Calculated band gap and mean nearest-neighbour distance for crystals of space group Pmm2 that contain oxygen

r2SCAN calculations with VASP were performed for 7 crystals of space group Pmm2 that contain oxygen, and the resulting band gap and mean nearest-neighbour distance are given in the table.

```
crystal     band gap (eV)  mean nearest-neighbour distance (Å)
Sr2ZrTiO6             2.9                                 2.10
ZrHfTi2O8             2.7                                 1.98
HfTi2Pb3O9            2.4                                 2.03
MgZn3O4               1.7                                 1.97
WSnO5                 0.6                                 1.88
TiWO5                 0.5                                 1.82
Ti3NbO8               0.0                                 1.87
```

As a general tendency, crystals whose mean nearest-neighbour distance is larger also have a larger band gap. This tendency is not followed by HfTi2Pb3O9 and ZrHfTi2O8. Although the mean nearest-neighbour distance of HfTi2Pb3O9 is larger (2.03 Å against 1.98 Å), its band gap of 2.4 eV is smaller than the 2.7 eV of ZrHfTi2O8. Among the crystals listed, Sr2ZrTiO6 exhibits the largest mean nearest-neighbour distance, at 2.10 Å, while TiWO5 exhibits the smallest, at 1.82 Å.